Crystals of two elements: transverse speed of sound and mean nearest-neighbour distance from calculation

Using UPET, the transverse speed of sound and mean nearest-neighbour distance of the 13 crystals of two elements collected in this table were computed with PET-OMat-S.

| crystal | structure | transverse speed of sound (km/s) | mean nearest-neighbour distance (Å) |
|---|---|---|---|
| LaIn | CsCl type | 1.476 | 3.430 |
| YHg | CsCl type | 1.679 | 3.226 |
| GeSn | wurtzite | 2.253 | 2.690 |
| ScPd3 | Cu3Au type | 2.343 | 2.833 |
| Sc7V | P-6m2 | 2.497 | 3.078 |
| TaW6 | R-3 | 2.554 | 2.753 |
| Fe2Co5 | C2/m | 2.689 | 2.472 |
| WP2 | P-6m2 | 2.807 | 2.279 |
| ScSe | NiAs type | 2.899 | 2.762 |
| FeNi | P4/mmm | 3.165 | 2.503 |
| HoN | rock salt | 3.516 | 2.438 |
| SiO2 | P4_2/mnm | 6.828 | 1.774 |
| SiC | C2/m | 6.954 | 1.778 |

Among these crystals, LaIn has the largest mean nearest-neighbour distance, 3.430 Å, and SiO2 the smallest mean nearest-neighbour distance, 1.774 Å. There is a general tendency for the mean nearest-neighbour distance to be smaller where the transverse speed of sound is higher. An exception is Sc7V: its transverse speed of sound (2.497 km/s) is higher than that of GeSn (2.253 km/s), yet its mean nearest-neighbour distance, 3.078 Å, is larger than that of GeSn (2.690 Å). Likewise, ScSe shows the higher transverse speed of sound when compared with Fe2Co5 (2.899 km/s and 2.689 km/s, respectively), but its mean nearest-neighbour distance is larger (2.762 Å against 2.472 Å).